What follows are calculated band gap, electron affinity and ionisation energy for 16 sheets that contain bismuth. I did the calculations in GPAW 26.7.0 at the PBE+D3(BJ) level.

| crystal | form | band gap (eV) | electron affinity (eV) | ionisation energy (eV) |
|---|---|---|---|---|
| BiI3 | 3 layers | 2.41 | 3.943 | 6.352 |
| BiSbS2I2 | single layer | 1.76 | 4.188 | 5.945 |
| BiIO | 2 layers | 1.57 | 4.707 | 6.276 |
| AgBiP2Se6 | 2 layers | 1.36 | 4.069 | 5.426 |
| Bi2S3 | turned 180°, S over S | 1.02 | 5.095 | 6.116 |
| Bi2Se2S | single layer | 0.97 | 4.973 | 5.942 |
| Bi4Te4SeS | single layer | 0.94 | 4.439 | 5.380 |
| Bi4TeSe5 | single layer | 0.93 | 4.923 | 5.852 |
| Bi2Te3 | turned 180°, Te over Te | 0.79 | 4.313 | 5.105 |
| Bi2Te2S | parallel, Te over Te | 0.75 | 4.427 | 5.181 |
| BiSb3Te2Se4 | 2 layers | 0.49 | 4.713 | 5.201 |
| Bi4Sb2Te9 | 2 layers | 0.48 | 4.378 | 4.861 |
| Bi4Te2Se3S | 2 layers | 0.40 | 4.832 | 5.236 |
| BiSb5Te6Se3 | 2 layers | 0.39 | 4.392 | 4.785 |
| Bi2Te2Se | 3 layers | 0.37 | 4.625 | 4.992 |
| BiSb3Te6 | 3 layers | 0.30 | 4.340 | 4.643 |

I get the largest electron affinity for Bi2S3 (5.095 eV) and the smallest electron affinity for BiI3 (3.943 eV). In this table, ionisation energy does not follow electron affinity in any consistent direction. I averaged the electron affinity separately: 4.279 eV for the 3 crystals that contain iodine, and 4.578 eV for the rest.